Using VASP with PBE+U, we computed the maximum atomic spin moment and volume per atom of 11 crystals that contain chromium. The table summarizes the results. Mean atomic mass is set by the formula alone and is not a calculated quantity.

| crystal | mean atomic mass (u) | max. spin moment of an atom (μB) | volume per atom (Å³) |
|---|---|---|---|
| Na2CrP2O8 (Pba2) | 22 | 2.14 | 13.7 |
| CrAg2OF4 (Cmc2_1) | 45 | 2.61 | 15.2 |
| Ba6Cr2W3O18 (R-3m) | 61 | 2.89 | 14.0 |
| Cr3NiP4O16 (Pm) | 25 | 2.92 | 11.3 |
| BaCr4CdO8 (Imm2) | 42 | 2.94 | 14.4 |
| Cr2GeO4 (I2_12_12_1) | 34 | 3.73 | 12.3 |
| Ca2CrGeO5 (Cm) | 32 | 3.73 | 14.0 |
| Mn4Cr3CdO12 (R-3) | 34 | 3.92 | 10.5 |
| Li5Cr4FeO10 (R-3m) | 23 | 4.28 | 9.3 |
| MgCrFe4O8 (Imm2) | 31 | 4.31 | 11.3 |
| Ti2MnCrO6 (P1) | 30 | 4.57 | 11.2 |

Broadly, a larger maximum atomic spin moment goes with a smaller volume per atom in this set. Despite a maximum atomic spin moment of 2.94 μB, larger than the 2.14 μB of Na2CrP2O8, BaCr4CdO8 has a volume per atom of 14.4 Å³, which is larger than the 13.7 Å³ of Na2CrP2O8.

Likewise, the volume per atom of Ca2CrGeO5 is larger than that of Cr3NiP4O16 (14.0 Å³ against 11.3 Å³), even though Ca2CrGeO5 has the larger maximum atomic spin moment, 3.73 μB compared with 2.92 μB. Of all entries, CrAg2OF4 has the largest volume per atom, at 15.2 Å³, and Li5Cr4FeO10 the smallest, at 9.3 Å³. Whether every one of these crystals can actually be made is not settled by such calculations. Some of them exist only on paper.